### Calculated formation energy and volume per atom of crystals that contain ruthenium

This table contains 9 crystals that contain ruthenium. Their formation energy and volume per atom were computed in Quantum ESPRESSO with revPBE. It is known that revPBE usually gives volumes slightly larger than measured, which leads to densities that are slightly too low.

```
crystal	formation energy (eV/atom)	volume per atom (Å³)
SrRu2PbO6 (Amm2)	-1.20	12.785
AlRu (CsCl type)	-0.63	13.700
CoRu2Mo (P-6m2)	0.13	13.843
Co2Ru4WMo (P-6m2)	0.14	13.925
CoRu2W (P-6m2)	0.15	14.008
GaRu (CsCl type)	-0.26	14.068
NiRu2 (fluorite)	0.77	14.922
ZrPtRuSi2 (I-4m2)	-0.85	15.902
ZrRu (CsCl type)	-0.65	17.678
```

In this set, the formation energy and the volume per atom appear to be unrelated. Of all entries, ZrRu has the largest volume per atom, at 17.678 Å³, while SrRu2PbO6 has the smallest, at 12.785 Å³.